Formation energy and density of crystals that contain strontium

The table below lists the formation energy and density of 8 crystals that contain strontium, all calculated with r2SCAN in the unnamed plane-wave code.

```json
[
  {"crystal": "Ba2SrCa15", "structure": "C2/m", "formation energy (eV/atom)": 0.021, "density (g/cm³)": 1.93},
  {"crystal": "SrAl2Si2", "structure": "P-3m1", "formation energy (eV/atom)": -0.360, "density (g/cm³)": 2.90},
  {"crystal": "SrSc2TiO6", "structure": "R32", "formation energy (eV/atom)": -3.362, "density (g/cm³)": 4.24},
  {"crystal": "Sr2ZnBiP", "structure": "P2_1/m", "formation energy (eV/atom)": -0.996, "density (g/cm³)": 5.13},
  {"crystal": "Sr2CoCu2S2O2", "structure": "I4/mmm", "formation energy (eV/atom)": -1.545, "density (g/cm³)": 5.41},
  {"crystal": "SrGeO3", "structure": "R32", "formation energy (eV/atom)": -2.139, "density (g/cm³)": 5.45},
  {"crystal": "Sr2ZrHfO6", "structure": "P4/mcc", "formation energy (eV/atom)": -3.617, "density (g/cm³)": 6.51},
  {"crystal": "SrTi2PbO6", "structure": "Pmn2_1", "formation energy (eV/atom)": -2.995, "density (g/cm³)": 6.59}
]
```

The highest formation energy in the table belongs to Ba2SrCa15 (0.021 eV/atom), and the lowest to Sr2ZrHfO6 (-3.617 eV/atom). On the whole, the formation energy is lower where the density is higher, although the trend is not strict. An example of an exception is provided by Sr2CoCu2S2O2 and SrSc2TiO6. The density is higher for Sr2CoCu2S2O2 (5.41 g/cm³) than for SrSc2TiO6 (4.24 g/cm³), but the formation energy is higher for Sr2CoCu2S2O2, at -1.545 eV/atom against -3.362 eV/atom. If we separate the 5 crystals that contain oxygen from the rest, their mean formation energy is -2.732 eV/atom, against -0.445 eV/atom for the others.